The calculations cover 13 crystals of space group P-3m1 that contain nitrogen. They were run with LDA in SIESTA. The table collects the resulting mean nearest-neighbour distance and density. Unlike the other columns, the mean atomic mass is not computed. It is taken from the formula.

| crystal | mean nearest-neighbour distance (Å) | mean atomic mass (u) | density (g/cm³) |
|---|---|---|---|
| Hf3CN2 | 2.24 | 95.92 | 13.89 |
| VWN2 | 2.08 | 65.70 | 12.03 |
| Hf4Al2CN | 2.39 | 99.24 | 10.68 |
| NbMo2N3 | 2.16 | 54.47 | 9.09 |
| CrMo2N3 | 2.08 | 47.65 | 8.72 |
| YIn5N6 | 2.33 | 62.25 | 8.15 |
| VMoN2 | 2.07 | 43.73 | 8.06 |
| AlMoN2 | 2.04 | 37.74 | 6.99 |
| Ti2CN | 2.10 | 30.44 | 5.32 |
| YAl5N6 | 2.07 | 25.65 | 4.68 |
| BaMg2N2 | 2.32 | 42.79 | 4.62 |
| Sc2BN3 | 2.05 | 23.79 | 4.38 |
| ScBN2 | 1.82 | 20.95 | 3.70 |

Of all crystals in the table, Hf4Al2CN has the largest mean nearest-neighbour distance, at 2.39 Å. The smallest mean nearest-neighbour distance belongs to ScBN2, at 1.82 Å. Crystals with a larger mean nearest-neighbour distance mostly have a higher mean atomic mass as well. This is a tendency, not a strict rule. An exception appears with BaMg2N2 and VWN2. Of the two, BaMg2N2 has the larger mean nearest-neighbour distance: 2.32 Å versus 2.08 Å. Its mean atomic mass, however, is lower: 42.79 u versus 65.70 u. Likewise, compare Ti2CN with VMoN2. The mean nearest-neighbour distance of Ti2CN is 2.10 Å, and that of VMoN2 is 2.07 Å. The larger mean nearest-neighbour distance belongs to Ti2CN. The mean atomic mass of Ti2CN is nevertheless lower, with 30.44 u against 43.73 u. For VWN2 and YAl5N6, the mean nearest-neighbour distance nearly matches, at 2.08 Å and 2.07 Å. The mean atomic mass clearly does not, at 65.70 u and 25.65 u.